**Point defects in crystals that contain oxygen: maximum atomic spin moment and maximum gap near the Fermi level**

Using VASP with r2SCAN+rVV10, we calculated the maximum atomic spin moment and maximum gap near the Fermi level of 10 point defects in crystals that contain oxygen. Here are the numbers.

\begin{tabular}{lrrrr}
\hline
crystal & crystal structure & defect & max. spin moment of an atom (μB) & max. gap near the Fermi level (eV) \\
\hline
CrClO & Pmmn & O interstitial, cell of 25 atoms & 2.9 & 1.53 \\
ZrO2 & P4\_2/nmc & V-doped, cell of 24 atoms & 1.0 & 1.84 \\
MoO3 & Pnma & 12.5\% Li & 0.8 & 1.27 \\
CuSiO3 & Pmma & 25\% Al & 0.5 & 1.93 \\
PdN2O6 & P2\_1/c & Ge-doped, cell of 36 atoms & 0.5 & 0.74 \\
CrO3 & Ama2 & Cl-doped, cell of 32 atoms & 0.5 & 1.64 \\
LiAlO2 & R-3m & Cd-doped, cell of 64 atoms & 0.3 & 5.40 \\
Al3GaO6 & R3 & Pb-doped, cell of 40 atoms & 0.2 & 2.30 \\
MgO & rock salt & Mg vacancy, cell of 31 atoms & 0.2 & 5.77 \\
SrZrO3 & Pnma & 25\% Na & 0.1 & 4.26 \\
\hline
\end{tabular}

For the maximum gap near the Fermi level, the range runs from 0.74 eV for Ge-doped PdN2O6 up to 5.77 eV for the Mg vacancy in MgO. Broadly speaking, the crystals whose maximum gap near the Fermi level is larger are the ones whose maximum atomic spin moment is smaller. The trend does not hold for V-doped ZrO2 and Ge-doped PdN2O6. The maximum gap near the Fermi level is 1.84 eV for V-doped ZrO2 and 0.74 eV for Ge-doped PdN2O6, while the maximum atomic spin moment is 1.0 μB for V-doped ZrO2, which is larger than the 0.5 μB of Ge-doped PdN2O6.